Below are elastic constant C13, elastic constant C33, mean nearest-neighbour distance and shear modulus for 11 crystals of space group R-3m. They come from calculations with PBE, carried out in the unnamed plane-wave code.

| crystal | C13 (GPa) | C33 (GPa) | mean nearest-neighbour distance (Å) | shear modulus (GPa) |
|---|---|---|---|---|
| TlPb | 25 | 51.5 | 3.54 | 8.4 |
| Bi | 20 | 28.9 | 3.11 | 11.5 |
| Cd2SeS | 46 | 104.5 | 2.79 | 30.1 |
| Cs4TiGeCl12 | 5 | 15.4 | 2.67 | 4.3 |
| MgAl2As2 | 33 | 115.0 | 2.58 | 34.2 |
| SrCaO2 | 52 | 180.9 | 2.49 | 61.6 |
| Sc3GaN4 | 89 | 411.9 | 2.22 | 113.5 |
| MnO | 102 | 193.4 | 2.22 | 44.3 |
| Ti6NbN7 | 182 | 485.4 | 2.13 | 180.3 |
| Zr3Ge3N8 | 111 | 363.6 | 2.00 | 99.0 |
| Hf3Ge3N8 | 108 | 391.2 | 2.00 | 111.5 |

In most pairs of crystals, the one with the larger mean nearest-neighbour distance has the lower elastic constant C13. TlPb and Cs4TiGeCl12 go against this tendency. TlPb has the larger mean nearest-neighbour distance (3.54 Å against 2.67 Å), yet its elastic constant C13 is higher (25 GPa against 5 GPa).